Using ABINIT 10.8.3 with G0W0@PBE, we calculated the minimum direct gaps of 13 crystals of three elements. Here are the numbers. The crystal structures used here had been relaxed beforehand with PBEsol. The mean atomic mass in the table comes straight from the formula, not from the calculations.

| crystal | structure | mean atomic mass (u) | minimum direct gap (eV) |
|---|---|---|---|
| AlIn2Sb3 | P3m1 | 103.7 | 0.75 |
| Ca3SbAs | Pm-3m | 63.4 | 0.97 |
| Zn2TeSe | P3m1 | 84.3 | 1.19 |
| CsGeBr3 | R3m | 89.1 | 1.22 |
| K2PtC2 | P-3m1 | 59.5 | 1.55 |
| SrHfS3 | cubic perovskite | 72.5 | 1.97 |
| LiMgN | half-Heusler | 15.1 | 3.66 |
| PbBrF | P4/nmm | 102.0 | 4.01 |
| KNbO3 | Amm2 | 36.0 | 4.07 |
| LiNbO3 | P4mm | 29.6 | 4.21 |
| CsRbH2 | P4/mmm | 55.1 | 4.84 |
| Li3BrO | Pm-3m | 23.3 | 6.38 |
| KMgF3 | cubic perovskite | 24.1 | 11.69 |

For the minimum direct gap, the range runs from 0.75 eV for AlIn2Sb3 up to 11.69 eV for KMgF3. Broadly speaking, the crystals whose mean atomic mass is higher are the ones whose minimum direct gap is smaller. The trend does not hold for PbBrF and Ca3SbAs. The mean atomic mass is 102.0 u for PbBrF and 63.4 u for Ca3SbAs, while the minimum direct gap is 4.01 eV for PbBrF, which is larger than the 0.97 eV of Ca3SbAs. If we take only the 3 crystals that contain potassium, the mean minimum direct gap is 5.77 eV. For the rest it is 2.92 eV.